The following table summarizes calculated maximum zone-centre phonon frequency without LO shift, mean nearest-neighbour distance and density for 16 crystals that contain zirconium. The calculations employed PBEsol as implemented in the unnamed plane-wave code.

| crystal | max. phonon at Γ, no LO shift (cm⁻¹) | mean nearest-neighbour distance (Å) | density (g/cm³) |
|---|---|---|---|
| ZrTaGe2 (R-3m) | 254.35 | 2.63 | 9.320 |
| ZrTiSe4 (P2/c) | 258.91 | 2.53 | 5.394 |
| ZrS2 (fluorite) | 261.79 | 2.68 | 4.354 |
| ZrTi3Si4 (Pmmm) | 387.67 | 2.67 | 4.815 |
| ZrTaSi (Ima2) | 398.65 | 2.65 | 9.673 |
| ZrTiWSi6 (P2) | 411.33 | 2.55 | 6.311 |
| Zr5HfN6 (P2/m) | 520.06 | 2.26 | 8.479 |
| PbZrO3 (R3m) | 558.45 | 2.10 | 7.924 |
| ZrHf3O8 (P-4m2) | 659.53 | 2.06 | 9.505 |
| ZrCo3B2 (P6/mmm) | 676.80 | 2.17 | 7.993 |
| Zr3HfO8 (I-42m) | 691.20 | 2.07 | 7.263 |
| ZrHfPb2O6 (Pmm2) | 725.38 | 2.13 | 9.074 |
| BaCaZr2O6 (Amm2) | 765.46 | 2.14 | 5.293 |
| Sr2ZrSnO6 (Amm2) | 774.54 | 2.18 | 5.812 |
| Mg2ZrTiO6 (I4mm) | 835.10 | 1.92 | 3.542 |
| ZrSi7C8 (P3m1) | 909.50 | 1.91 | 3.630 |

In general, the maximum zone-centre phonon frequency without LO shift is lower where the mean nearest-neighbour distance is larger, although the relation is not strict. One departure from the trend concerns Sr2ZrSnO6 and ZrHf3O8: the mean nearest-neighbour distance of Sr2ZrSnO6 is larger (2.18 Å versus 2.06 Å), yet its maximum zone-centre phonon frequency without LO shift (774.54 cm⁻¹) is higher than that of ZrHf3O8 (659.53 cm⁻¹).

Similarly, ZrTaSi and ZrTiSe4 depart from the trend: although the mean nearest-neighbour distance of ZrTaSi is larger (2.65 Å compared with 2.53 Å), its maximum zone-centre phonon frequency without LO shift is higher (398.65 cm⁻¹ versus 258.91 cm⁻¹). The highest maximum zone-centre phonon frequency without LO shift in the table, 909.50 cm⁻¹, belongs to ZrSi7C8, and the lowest, 254.35 cm⁻¹, to ZrTaGe2.